## Calculated values of mean nearest-neighbour distance and effective hole mass across crystals that contain oxygen

Using revTPSS as implemented in VASP, we computed the mean nearest-neighbour distance and effective hole mass of 12 crystals that contain oxygen. The table below summarizes these values.

| crystal | structure | mean nearest-neighbour distance (Å) | hole mass (mₑ) |
|---|---|---|---|
| Zr2SiGeO8 | Imm2 | 1.872 | 1.7 |
| Yb4SO3 | Pm-3m | 2.498 | 0.5 |
| TaAgO3 | R-3c | 2.082 | 1.7 |
| WO3 | P2_1/c | 1.813 | 2.1 |
| HfSiO4 | I4_1/amd | 1.715 | 2.3 |
| LaScAl2O6 | Imm2 | 1.966 | 1.1 |
| BiFeO3 | R3m | 1.988 | 1.1 |
| TiO2 | Pnma | 1.851 | 3.0 |
| Sr2ZnTeO6 | Fm-3m | 2.122 | 1.1 |
| TiGe2SnO6 | P4/mmm | 2.101 | 1.3 |
| ZrGe2SnO6 | R3m | 2.005 | 2.0 |
| As2O3 | P-3m1 | 2.115 | 0.8 |

Among these crystals, Yb4SO3 has the largest mean nearest-neighbour distance at 2.498 Å, while HfSiO4 has the smallest at 1.715 Å. In general, the mean nearest-neighbour distance is smaller where the effective hole mass is larger, although the trend is not strict. Compare TaAgO3 with LaScAl2O6. The effective hole mass is larger for TaAgO3 (1.7 mₑ against 1.1 mₑ), but the mean nearest-neighbour distance of TaAgO3 is larger (2.082 Å against 1.966 Å).